Below are 6 films with (110) faces. For each, the table gives surface energy, mean nearest-neighbour distance and band gap, calculated with PBE+D3 in CP2K 2026.2.

```
crystal,crystal structure,film,surface energy (J/m²),mean nearest-neighbour distance (Å),band gap (eV)
BaTe(110),rock salt,12.5 Å,0.672,3.4332,1.127
LuSe(110),rock salt,8.0 Å,1.090,2.7899,0.000
GaCuSe2(110),I-42d,4.0 Å,0.511,2.3725,1.675
CdO(110),rock salt,8.3 Å,1.487,2.3181,0.000
ZnCl2(110),I-42d,5.8 Å,0.254,2.2616,4.172
Cd2As2O7(110),C2/m,16.7 Å,0.567,1.8148,1.695
```

Crystals with a larger band gap mostly have a lower surface energy. The trend is not strict. Take Cd2As2O7(110) and GaCuSe2(110). Cd2As2O7(110) has the larger band gap, 1.695 eV against 1.675 eV. But its surface energy is higher, 0.567 J/m² against 0.511 J/m².